Point defects in crystals that contain yttrium: calculated maximum atomic spin moment and gap between filled and empty levels

Here we gather the calculated maximum atomic spin moment and gap between filled and empty levels of 6 point defects in crystals that contain yttrium. Every value was obtained with r2SCAN+rVV10 using VASP 6.6.1. Before these calculations, the crystal structures had been relaxed with a different method, namely r2SCAN.

```
crystal   crystal structure                                      defect  max. spin moment of an atom (μB)  gap between filled and empty levels (eV)
YNbO4                  C2/c                                     12.5% N                              0.54                                      1.12
YTaSi2O8                I-4  Si vacancy (site 1 of 2), cell of 23 atoms                              0.67                                      0.90
LuYTa2O8                 C2                                     12.5% F                              0.56                                      0.72
YClO                 P4/nmm           Li interstitial, cell of 25 atoms                              0.11                                      0.00
YHSe                  P-6m2                  Sb-doped, cell of 24 atoms                              0.26                                      0.00
YBi2ClO4             P4/mmm                   S-doped, cell of 32 atoms                              0.36                                      0.00
```

Crystals with a larger gap between filled and empty levels tend to have a larger maximum atomic spin moment as well, although this is a tendency rather than a strict rule. YNbO4 with 12.5% N and the Si vacancy in YTaSi2O8 run against this tendency. YNbO4 with 12.5% N has the larger gap between filled and empty levels (1.12 eV against 0.90 eV), while its maximum atomic spin moment of 0.54 μB is smaller than the 0.67 μB of the Si vacancy in YTaSi2O8.